Computed maximum shift of a host atom and defect formation energy for aluminium interstitials

Below are MACE-MPA-0 values of maximum shift of a host atom and defect formation energy for 14 aluminium interstitials, all calculated with MACE.

```
crystal     crystal structure                                                                       defect  max. shift of a host atom (Å)  defect formation energy (eV)
Al2GaSb2As                 Cm                                            Al interstitial, cell of 25 atoms                           2.54                         1.441
AlAg                  WC type  Al interstitial, +0.8% biaxial strain in the (0001) plane, cell of 37 atoms                           2.14                         2.787
AlGa5As2N4               P3m1                                            Al interstitial, cell of 37 atoms                           1.74                         1.005
Al                        hcp                                            Al interstitial, cell of 49 atoms                           1.39                         2.234
AlInO3               P6_3/mmc                                            Al interstitial, cell of 31 atoms                           0.92                         3.088
AlGa3InN5                  Cm                                            Al interstitial, cell of 31 atoms                           0.37                         3.295
Al2AsP                   P3m1                                            Al interstitial, cell of 49 atoms                           0.32                         2.330
Al3InC3                 P-6m2                                            Al interstitial, cell of 29 atoms                           0.25                        −0.408
ScAlN2                    R3m                                            Al interstitial, cell of 29 atoms                           0.23                         1.861
AlInAsP                    Pm                                            Al interstitial, cell of 25 atoms                           0.15                         2.132
AlIn2As3                I-4m2                                            Al interstitial, cell of 31 atoms                           0.14                         1.844
Al2Cu            antifluorite                                            Al interstitial, cell of 25 atoms                           0.12                         0.923
AlAs              zinc blende                                            Al interstitial, cell of 33 atoms                           0.11                         2.885
Al3Sb2As                P-4m2                                            Al interstitial, cell of 25 atoms                           0.10                         1.593
```

Knowing the maximum shift of a host atom of a crystal here says little about its defect formation energy. Of all entries, the Al interstitial in AlGa3InN5 has the highest defect formation energy, at 3.295 eV, and the Al interstitial in Al3InC3 the lowest defect formation energy, at −0.408 eV.

The defects are neutral, and their energies refer to atoms exchanged with the pure elements.